The volume per atom, formation energy and maximum atomic spin moment of crystals that contain manganese

For this report, the volume per atom, formation energy and maximum atomic spin moment of 10 crystals that contain manganese were calculated with PBE+U using VASP 6.6.1, and the results are collected in the following table. Unlike the other columns, the mean atomic mass was not calculated but taken from the formula of each crystal. This type of calculation does not reveal whether each of these crystals can be made, and some of them have only been proposed on paper.

| crystal | structure | volume per atom (Å³) | formation energy (eV/atom) | mean atomic mass (u) | max. spin moment of an atom (μB) |
|---|---|---|---|---|---|
| BaMnSe2O7 | Ama2 | 14.4 | -1.79 | 42 | 4.10 |
| VMn6TlO12 | C2/m | 10.8 | -1.88 | 39 | 3.96 |
| Mn2InO4 | spinel | 12.7 | -1.96 | 41 | 4.37 |
| Li2MnFeO4 | C2/c | 9.5 | -2.06 | 24 | 4.26 |
| SrMn2Ge2O8 | P1 | 14.6 | -2.27 | 36 | 3.87 |
| Nb2Mn2CoO8 | C2/c | 12.0 | -2.47 | 37 | 4.57 |
| V4Mn2O9F3 | Amm2 | 10.8 | -2.52 | 29 | 3.96 |
| Na2MnOF4 | Cmc2_1 | 14.2 | -2.59 | 24 | 3.00 |
| Sr5Mn4CO13 | Pm | 13.3 | -2.60 | 38 | 3.87 |
| K2SrMn2F8 | R-3m | 18.8 | -3.16 | 33 | 4.62 |

Of all the crystals in the table, K2SrMn2F8 has the largest maximum atomic spin moment at 4.62 μB, while Na2MnOF4 has the smallest maximum atomic spin moment at 3.00 μB. Comparing the maximum atomic spin moment with the mean atomic mass, no clear relation between the two can be seen for these crystals.